**Table of change in volume per atom and maximum gap near the Fermi level for point defects in crystals that contain germanium**

For 9 point defects in crystals that contain germanium, change in volume per atom and maximum gap near the Fermi level were calculated with PBEsol using VASP and are tabulated below.

```
crystal     crystal structure                                          defect  change in volume (%)  max. gap near the Fermi level (eV)
GeO2                 P4_2/mnm                      Sb-doped, cell of 24 atoms                   5.9                                0.76
ZnGeN2                    R3m                      Bi-doped, cell of 28 atoms                   3.7                                0.97
Si3Ge3N8                   C2                       O-doped, cell of 28 atoms                   1.7                                1.22
Si4GeC5                  P3m1                      In-doped, cell of 40 atoms                   1.6                                0.80
SiGeO4                   Cmmm  6.25% N, +2% biaxial strain in the (001) plane                   0.5                                1.78
Zr2TiGeO8                  Cm                                         4.17% N                   0.3                                1.98
Si6GeC5                    R3                      As-doped, cell of 48 atoms                  -0.2                                1.42
La3CuGeSe7               P6_3                       P-doped, cell of 24 atoms                  -1.3                                1.05
SiGe2SnO8                  C2                      Ga-doped, cell of 24 atoms                  -2.2                                2.34
```

Crystals with a larger maximum gap near the Fermi level mostly have a smaller change in volume per atom. Compared with P-doped La3CuGeSe7, SiGeO4 with 6.25% N has the larger maximum gap near the Fermi level (1.78 eV against 1.05 eV), yet its change in volume per atom of 0.5 % is larger than the -1.3 % of P-doped La3CuGeSe7. At 2.34 eV, the maximum gap near the Fermi level of Ga-doped SiGe2SnO8 is the largest maximum gap near the Fermi level in the table. At 0.76 eV, that of Sb-doped GeO2 is the smallest maximum gap near the Fermi level.